# Computed minimum direct gap, volume per atom and density of crystals that contain tungsten

The table lists minimum direct gap, volume per atom and density for 6 crystals that contain tungsten. All values were calculated with PBEsol in VASP.

```
crystal   structure  minimum direct gap (eV)  volume per atom (Å³)  density (g/cm³)
WGeO4          R-3m                      2.1                  28.1             3.15
WGe2O5         C2/m                      2.8                  14.9             5.70
WSiO5          I4mm                      1.7                  14.8             4.67
In6WO12         R-3                      2.1                  12.4             7.53
Cu2WO4       spinel                      0.7                  11.3             7.87
Li2WSnO6         R3                      3.0                  10.4             6.56
```

On the whole, the density drops as the volume per atom rises. One exception involves WGe2O5 and WSiO5. Of the two, WGe2O5 has the larger volume per atom, 14.9 Å³ to 14.8 Å³. Its density, at 5.70 g/cm³, is higher than the 4.67 g/cm³ of WSiO5. The higher density of WGe2O5 compared with WSiO5 comes from atomic mass. The mean atomic mass is 51 u for WGe2O5 and 42 u for WSiO5. This more than makes up for the larger volume per atom of WGe2O5. Cu2WO4 has the highest density in the table, at 7.87 g/cm³. WGeO4 has the lowest, at 3.15 g/cm³.